## Selected crystals that contain hydrogen: calculated mean nearest-neighbour distance, effective electron mass and shear modulus

Listed below are 11 crystals that contain hydrogen with their mean nearest-neighbour distance, effective electron mass and shear modulus. All values were computed with PBE using the unnamed plane-wave code.

\begin{tabular}{lrrrr}
\hline
crystal & structure & mean nearest-neighbour distance (Å) & electron mass (mₑ) & shear modulus (GPa) \\
\hline
NaLi3H8Cl4O4 & C2/m & 1.460 & 0.467 & 12.36 \\
NaLiH4Cl2O2 & Cmcm & 1.477 & 0.468 & 11.50 \\
Na3LiH8Cl4O4 & C2/m & 1.491 & 0.462 & 11.17 \\
AgHF2 & R-3m & 1.491 & 0.578 & 4.98 \\
RbNaH2O2 & Pm & 1.505 & 0.527 & 5.71 \\
KNaH2S2 & Pm & 1.861 & 0.387 & 5.44 \\
LiAgH2 & Pmn2\_1 & 1.864 & 0.585 & 22.16 \\
InHO & Fddd & 2.051 & 0.502 & 52.41 \\
Na4LiH5 & I4/mmm & 2.244 & 0.570 & 21.04 \\
LaHO & Fddd & 2.410 & 0.583 & 34.56 \\
LuHS & P4/nmm & 2.437 & 0.353 & 60.12 \\
\hline
\end{tabular}

Crystals with a larger mean nearest-neighbour distance tend to have a higher shear modulus. Counter to this, KNaH2S2 combines a larger mean nearest-neighbour distance than NaLi3H8Cl4O4 (1.861 Å against 1.460 Å) with a lower shear modulus (5.44 GPa against 12.36 GPa).